**Calculated density of states near the Fermi level, formation energy and density of crystals of space group Cmm2**

The density of states near the Fermi level, formation energy and density in this table belong to 12 crystals of space group Cmm2 and result from calculations with r2SCAN in GPAW 26.7.0.

```
crystal     DOS within 0.2 eV of the Fermi level (states/eV per atom)  formation energy (eV/atom)  density (g/cm³)
Zr3TaGe2C2                                                      0.444                       -0.19             6.42
NbMo                                                            0.656                       -0.07             9.38
Ta5W3                                                           0.845                       -0.03            17.56
Nb5W3                                                           0.886                       -0.02            12.31
W3Mo5                                                           0.539                        0.01            13.54
Zr3Ge2PbC2                                                      0.521                        0.03             6.11
Hf3Ge2PbC2                                                      0.545                        0.10             8.68
Si5Sn2Pb                                                        0.042                        0.22             4.75
Cr5W3                                                           0.602                        0.30            12.66
Ta3Ge2PbC2                                                      0.577                        0.42             9.60
Si3Ge2PbC2                                                      0.257                        0.46             5.66
Mo3Ge2PbC2                                                      0.640                        0.65             7.46
```

- In general, a higher density goes with a higher density of states near the Fermi level in this table.
- W3Mo5 and NbMo go against the tendency. The density of W3Mo5 is higher (13.54 g/cm³, compared with 9.38 g/cm³), and still its density of states near the Fermi level is lower: 0.539 states/eV per atom compared with 0.656 states/eV per atom.
- Split the table into the 4 crystals that contain tungsten and the rest. The mean density is 14.02 g/cm³ in the first group and 7.26 g/cm³ in the second.
- Ta5W3 has the highest density in the table, 17.56 g/cm³, and Si5Sn2Pb has the lowest, 4.75 g/cm³.